**Manganese-doped crystals and their calculated maximum atomic spin moment, density of states near the Fermi level, change in volume per atom and substitution energy**

All values of maximum atomic spin moment, density of states near the Fermi level, change in volume per atom and substitution energy in the table refer to 15 manganese-doped crystals and were computed with the unnamed code at the PBE level.

```
crystal	crystal structure	defect	max. spin moment of an atom (μB)	DOS within 0.4 eV of the Fermi level (states/eV per atom)	change in volume (%)	substitution energy (eV)
CoNiSi3Ge	R3m	Mn-doped, cell of 24 atoms	0.986	0.379	0.37	0.898
ZrTi2N3	I4/mmm	Mn-doped, cell of 30 atoms	3.353	0.404	0.35	3.017
TaRe	Cmmm	Mn-doped, cell of 32 atoms	2.211	0.586	-0.42	0.471
Ta4Co2N	Fd-3m	Mn-doped, cell of 28 atoms	0.777	0.949	0.06	0.297
TaNb2P3	P-6m2	Mn-doped, cell of 24 atoms	1.836	0.327	-1.49	1.922
Ni3Pt2	C2/m	Mn-doped, cell of 30 atoms	3.425	1.401	0.63	-0.631
NbCrW2P2	P4mm	Mn-doped, cell of 24 atoms	1.168	0.592	-2.41	0.932
Pt3IrSi4	Pm	Mn-doped, cell of 32 atoms	1.065	0.247	-0.89	0.621
NbCrP	Pnma	Mn-doped, cell of 24 atoms	1.809	0.747	-0.26	-0.403
AlNi	R-3m	Mn-doped, cell of 32 atoms	2.816	0.528	0.69	0.717
GaNi	CsCl type	Mn-doped, cell of 32 atoms	1.810	0.509	0.27	0.655
Co9S8	Fm-3m	Mn-doped, cell of 34 atoms	1.467	0.505	0.42	0.168
HfTiSi2	Pmc2_1	Mn-doped, cell of 32 atoms	2.904	0.408	-0.37	1.884
Al4CuRu	P4/nmm	Mn-doped, cell of 24 atoms	2.402	0.501	0.19	1.444
FeCo3B2	Fmm2	Mn-doped, cell of 36 atoms	2.272	0.900	0.16	-0.185
```

The highest substitution energy in the table is found for Mn-doped ZrTi2N3, at 3.017 eV, and the lowest for Mn-doped Ni3Pt2, at -0.631 eV. A lower density of states near the Fermi level is mostly found in crystals whose substitution energy is higher. For Mn-doped Al4CuRu and Mn-doped Pt3IrSi4 the tendency does not hold. With 1.444 eV, the substitution energy of Mn-doped Al4CuRu is higher than the 0.621 eV of Mn-doped Pt3IrSi4, yet its density of states near the Fermi level, 0.501 states/eV per atom, is higher than 0.247 states/eV per atom. Another case of this kind is Mn-doped NbCrW2P2, whose substitution energy of 0.932 eV exceeds the 0.168 eV of Mn-doped Co9S8, yet whose density of states near the Fermi level of 0.592 states/eV per atom is higher than the corresponding 0.505 states/eV per atom.

We treat the defects as neutral and give their energies for the exchange of atoms with the pure elements.